Crystals that contain carbon: minimum optical phonon frequency and mean nearest-neighbour distance

The table lists the minimum optical phonon frequency and mean nearest-neighbour distance of 11 crystals that contain carbon, which we calculate with PET-OMAD-S in UPET 0.3.1.

```
crystal           min. optical phonon at Γ (cm⁻¹)  mean nearest-neighbour distance (Å)
Ru2Mo2CN3 (P3m1)                           -122.0                               2.0346
Ta3Nb3C4 (P3m1)                             -56.0                               2.1575
SiPb2C (Cm)                                  20.6                               2.2224
VWCO (P3m1)                                  66.3                               1.9185
Ta2NbC3 (C2/m)                               80.2                               2.2097
Rh2W2C (R-3m)                                82.9                               2.3350
HfTa2CN2 (P3m1)                              93.0                               2.1994
TiTa2VC4 (P2/m)                             108.2                               2.1476
ZrHf3CN3 (Pm)                               124.2                               2.2574
ZrSi5C6 (R3)                                146.9                               1.9047
MoC (WC type)                               579.9                               2.1812
```

The largest mean nearest-neighbour distance belongs to Rh2W2C, with 2.3350 Å. At the other end, the mean nearest-neighbour distance of ZrSi5C6 is smallest, with 1.9047 Å. Knowing the minimum optical phonon frequency of a crystal here says little about its mean nearest-neighbour distance.

In the phonon table, we report imaginary frequencies as negative values. Any such value means that the structure is unstable in the given form.